### Computed cohesive energies of crystals with the wurtzite structure

Below are calculated cohesive energies for 12 crystals with the wurtzite structure. The calculations used PBEsol and ran in VASP 6.6.1. The structures themselves were not relaxed here. That was done before, with r2SCAN. No calculation went into the mean atomic mass. The formula determines it.

```
crystal	mean atomic mass (u)	cohesive energy (eV/atom)
AlN	20	6.1
BP	21	5.7
MgO	20	5.2
BAs	43	5.1
GaN	42	4.8
BSb	66	4.5
AlP	29	4.4
AlAs	51	4.0
GaP	50	3.9
MgSe	52	3.6
AlSb	74	3.6
GaAs	72	3.5
```

In most cases, the crystal with the higher cohesive energy has the lower mean atomic mass. Not every crystal fits. BSb has a higher cohesive energy than GaP, 4.5 eV/atom against 3.9 eV/atom. Yet its mean atomic mass is higher, 66 u against 50 u. Group the crystals by whether they contain boron. The 3 that do have a mean cohesive energy of 5.1 eV/atom. The others have 4.3 eV/atom. Look at BP 5.7 eV/atom, AlP 4.4 eV/atom, GaP 3.9 eV/atom. Only one element changes, down a single group, and the cohesive energy goes down every time. AlN has the highest cohesive energy in the table, at 6.1 eV/atom. GaAs has the lowest, at 3.5 eV/atom.